## Computed elastic constant C12, Debye temperature and formation energy of selected crystals of space group P3m1 that contain germanium

The table below gives the elastic constant C12, Debye temperature and formation energy of 8 crystals of space group P3m1 that contain germanium, all calculated with PET-OMat-S in UPET 0.3.1.

```json
[
  {"crystal": "Ge6SnPb", "C12 (GPa)": 24.2, "elastic Debye temperature (K)": 185.82, "formation energy (eV/atom)": 0.1095},
  {"crystal": "Ge3TeSeS", "C12 (GPa)": 25.1, "elastic Debye temperature (K)": 219.63, "formation energy (eV/atom)": -0.1630},
  {"crystal": "Ge11Pb5", "C12 (GPa)": 30.5, "elastic Debye temperature (K)": 196.28, "formation energy (eV/atom)": 0.2157},
  {"crystal": "Si5Ge5Sn2", "C12 (GPa)": 31.8, "elastic Debye temperature (K)": 358.68, "formation energy (eV/atom)": 0.0833},
  {"crystal": "CdGePN", "C12 (GPa)": 55.4, "elastic Debye temperature (K)": 333.34, "formation energy (eV/atom)": 0.0854},
  {"crystal": "Ni5Pd3Si2Ge2", "C12 (GPa)": 179.4, "elastic Debye temperature (K)": 284.20, "formation energy (eV/atom)": -0.3791},
  {"crystal": "Ni7Si2Ge2", "C12 (GPa)": 183.1, "elastic Debye temperature (K)": 340.18, "formation energy (eV/atom)": -0.3366},
  {"crystal": "Co6Ni2SiGe3", "C12 (GPa)": 221.2, "elastic Debye temperature (K)": 316.29, "formation energy (eV/atom)": -0.2036}
]
```

The elastic constant C12 and the formation energy broadly move in opposite directions: where the former is higher, the latter is usually lower. Compared with Ge3TeSeS, CdGePN has the higher elastic constant C12 (55.4 GPa against 25.1 GPa) and yet the higher formation energy (0.0854 eV/atom against -0.1630 eV/atom). The 3 crystals that contain nickel have a mean formation energy of -0.3064 eV/atom, against 0.0662 eV/atom for the others.